### Calculated effective hole mass, formation energy, effective electron mass and mean nearest-neighbour distance across crystals that contain lithium

Calculations with LDA in VASP supply the effective hole mass, formation energy, effective electron mass and mean nearest-neighbour distance of 12 crystals that contain lithium, which the following table sets side by side. These calculations do not show whether all of these crystals can actually be made, and some of them exist only on paper.

```
crystal	structure	hole mass (mₑ)	formation energy (eV/atom)	electron mass (mₑ)	mean nearest-neighbour distance (Å)
LiZnN	P-43m	0.441	-0.449	0.192	2.1023
Li2Bi2Se3S	Imm2	0.124	-0.733	0.091	2.7343
Li3PSe4	I-42m	0.861	-0.754	0.921	2.3215
Li2CN2	I4/mmm	1.046	-0.850	0.698	1.5433
Na5Li3Te4	P-43m	0.559	-0.938	0.217	2.9554
KLi2BN2	I4/mmm	1.208	-0.954	0.509	1.8256
LiAgCl2	I4_1/amd	0.597	-1.247	0.372	2.4992
Li2HfMoO6	R-3	1.702	-2.863	0.648	1.9259
NaLiTa2O6	Cmmm	1.691	-2.973	0.416	2.0517
LiLa4AuO8	Cmmm	1.075	-2.985	0.539	2.0848
NaLiTa2O6	R3	2.401	-3.014	2.401	1.9751
SrLi2TaNbO7	P4/mmm	1.709	-3.063	0.387	2.0237
```

LiZnN has the highest formation energy in the table, -0.449 eV/atom, while SrLi2TaNbO7 has the lowest, -3.063 eV/atom. The table shows an opposing tendency: a higher formation energy usually goes with a smaller effective hole mass. The trend does not hold for Li3PSe4 and Na5Li3Te4. The formation energy of Li3PSe4 (-0.754 eV/atom) exceeds that of Na5Li3Te4 (-0.938 eV/atom), while the effective hole mass of Li3PSe4 (0.861 mₑ) is larger than the 0.559 mₑ of Na5Li3Te4. The mean formation energy reaches -2.980 eV/atom in the 5 crystals that contain oxygen and -0.846 eV/atom in the remaining crystals.